## Longitudinal speed of sound, shear modulus and mean nearest-neighbour distance across crystals of space group R-3m

We calculated the longitudinal speed of sound, shear modulus and mean nearest-neighbour distance for 14 crystals of space group R-3m, using PET-MAD-S 1.6 in UPET, and collected the results in the table that follows. Keep in mind that the mean atomic mass is fixed by the formula and isn't calculated.

```
crystal	longitudinal speed of sound (km/s)	mean atomic mass (u)	shear modulus (GPa)	mean nearest-neighbour distance (Å)
CsRbBr2	2.399	94.55	6.4	3.53
SrLa	2.449	113.27	8.1	3.88
HgGeTe2	2.957	132.10	15.3	3.00
CdPbTe2	2.974	143.70	17.7	3.11
MgSn2Bi2	2.979	135.94	20.3	3.07
YHf2	3.471	148.63	43.2	3.15
LiSbSe2	3.724	71.66	24.4	2.83
WMo	4.282	139.90	34.4	2.71
HfZn3Ga3	4.337	83.40	46.9	2.77
LiYS2	5.348	39.99	32.0	2.73
Zr2HfMoF12	5.626	42.80	30.3	2.03
ZnCdC2N4	5.704	32.23	30.0	1.49
Hf5SiN8	5.860	73.76	94.2	2.04
ScTiN2	9.729	30.21	170.2	2.16
```

Of all the crystals here, the longitudinal speed of sound is highest for ScTiN2 (9.729 km/s) and lowest for CsRbBr2 (2.399 km/s). On the whole, the larger the mean nearest-neighbour distance, the lower the longitudinal speed of sound, as a rule rather than without fail. Compare YHf2 with HgGeTe2. The mean nearest-neighbour distance is larger for YHf2 (3.15 Å against 3.00 Å), but the longitudinal speed of sound of YHf2 is higher (3.471 km/s against 2.957 km/s).